## Effective electron mass, effective hole mass and band gap of crystals that contain aluminium

Here we have 6 crystals that contain aluminium, and for each one the table lists the effective electron mass, effective hole mass and band gap, which we calculated with PBE in CP2K.

```json
[
  {"crystal": "Li2Al2Se3S", "structure": "Pm", "electron mass (mₑ)": 0.20, "hole mass (mₑ)": 0.769, "band gap (eV)": 1.0},
  {"crystal": "Sc4Al2GaN7", "structure": "I4mm", "electron mass (mₑ)": 0.24, "hole mass (mₑ)": 0.358, "band gap (eV)": 0.3},
  {"crystal": "Sc3AlN4", "structure": "Pm", "electron mass (mₑ)": 0.61, "hole mass (mₑ)": 0.416, "band gap (eV)": 1.1},
  {"crystal": "YAl3N4", "structure": "C2/m", "electron mass (mₑ)": 0.44, "hole mass (mₑ)": 0.542, "band gap (eV)": 1.5},
  {"crystal": "Al2In4AsP5", "structure": "Pm", "electron mass (mₑ)": 0.08, "hole mass (mₑ)": 0.368, "band gap (eV)": 0.8},
  {"crystal": "Sc3AlN4", "structure": "P-43m", "electron mass (mₑ)": 0.46, "hole mass (mₑ)": 1.997, "band gap (eV)": 2.4}
]
```

Now compare band gap with effective hole mass: crystals with a larger band gap mostly have a larger effective hole mass too. Not every crystal fits, though. Sc3AlN4 (Pm) has a band gap of 1.1 eV against 1.0 eV for Li2Al2Se3S, but its effective hole mass, at 0.416 mₑ, is smaller than the 0.769 mₑ of Li2Al2Se3S. Among these crystals, Sc3AlN4 (P-43m) has the largest effective hole mass, 1.997 mₑ, while Sc4Al2GaN7 has the smallest, 0.358 mₑ.